### Results for gold-doped crystals: distance to the site's neighbours, substitution energy and change in volume per atom

For 8 gold-doped crystals, the distance to the site's neighbours, substitution energy and change in volume per atom were calculated with PET-OMat-S, using UPET. The values are collected below.

| crystal | crystal structure | defect | mean distance to neighbours (Å) | substitution energy (eV) | change in volume (%) |
|---|---|---|---|---|---|
| Pd | fcc | Au-doped, cell of 27 atoms | 2.8061 | -0.1 | 0.6 |
| NiPd5 | P-3m1 | Au-doped, cell of 24 atoms | 2.8014 | -0.2 | 0.8 |
| HgCdTe2 | R3m | Au-doped, cell of 28 atoms | 2.7528 | 0.4 | -1.3 |
| BeF2 | P6_222 | Au-doped, cell of 27 atoms | 2.1456 | 7.9 | 2.3 |
| CdAs2 | I4_122 | Au-doped, cell of 24 atoms | 2.7014 | 0.9 | 0.1 |
| NiCu6Pt | P4/mmm | Au-doped, cell of 32 atoms | 2.6427 | 0.3 | 0.5 |
| Co5NiS8 | F-43m | Au-doped, cell of 56 atoms | 2.3774 | 1.2 | 1.6 |
| LiZn3CdPt3 | P-4m2 | Au-doped, cell of 32 atoms | 2.7999 | 1.2 | 1.4 |

Crystals with a larger distance to the site's neighbours mostly have a lower substitution energy, though not in every case. Compare Au-doped LiZn3CdPt3 and Au-doped NiCu6Pt: the distance to the site's neighbours is 2.7999 Å for Au-doped LiZn3CdPt3 and 2.6427 Å for Au-doped NiCu6Pt, while the substitution energy is 1.2 eV and 0.3 eV. So here the larger distance to the site's neighbours goes with the higher substitution energy. The substitution energy ranges from -0.2 eV for Au-doped NiPd5 up to 7.9 eV for Au-doped BeF2. The energies listed are for neutral defects, where atoms are exchanged with the pure elements.